# Crystals of space group P3m1 and their computed density and volume per atom

For 20 crystals of space group P3m1 I ran PBE calculations in VASP. The table shows the resulting density and volume per atom. The average atomic mass is fixed by the formula, so it doesn't depend on the calculations.

```
crystal	density (g/cm³)	mean atomic mass (u)	volume per atom (Å³)
MgHg3O4	8.556	86	16.742
TaNbSi	9.428	101	17.726
Si5Ge2SnC4	4.274	38	14.650
EuSnSbN	6.840	102	24.667
MnNiPI	6.114	68	18.435
Hf2AlCu	9.940	112	18.690
ZrHf2CN2	11.115	81	12.157
GePbAsN	7.729	92	19.806
NbWCO	9.832	76	12.868
Cu6TeSe5	5.925	75	21.108
CaTiSO2	3.537	30	14.273
MnNiTeSe	7.055	80	18.842
VAlC2	3.711	25	11.403
ScAlBN3	3.328	21	10.377
Ge13Pb3	5.970	98	27.222
GaInAs2	5.195	84	26.722
ZrNb2Mn8Al	7.824	62	13.149
ZrGe3Sn4	5.172	98	31.463
ZnHg2SeS2	6.533	102	25.828
EuSnPN	5.630	79	23.277
```

As a rough trend, the entries with a higher mean atomic mass also have a larger volume per atom. I'd point to Hf2AlCu and GaInAs2 as one exception. The mean atomic mass is 112 u for Hf2AlCu and 84 u for GaInAs2, while the volume per atom is 18.690 Å³ for Hf2AlCu and 26.722 Å³ for GaInAs2, so the volume per atom of Hf2AlCu is smaller despite its higher mean atomic mass. ZrGe3Sn4 has the largest volume per atom in the table at 31.463 Å³, and ScAlBN3 has the smallest volume per atom at 10.377 Å³. The 4 crystals that contain carbon have a mean volume per atom of 12.770 Å³, the others one of 20.520 Å³.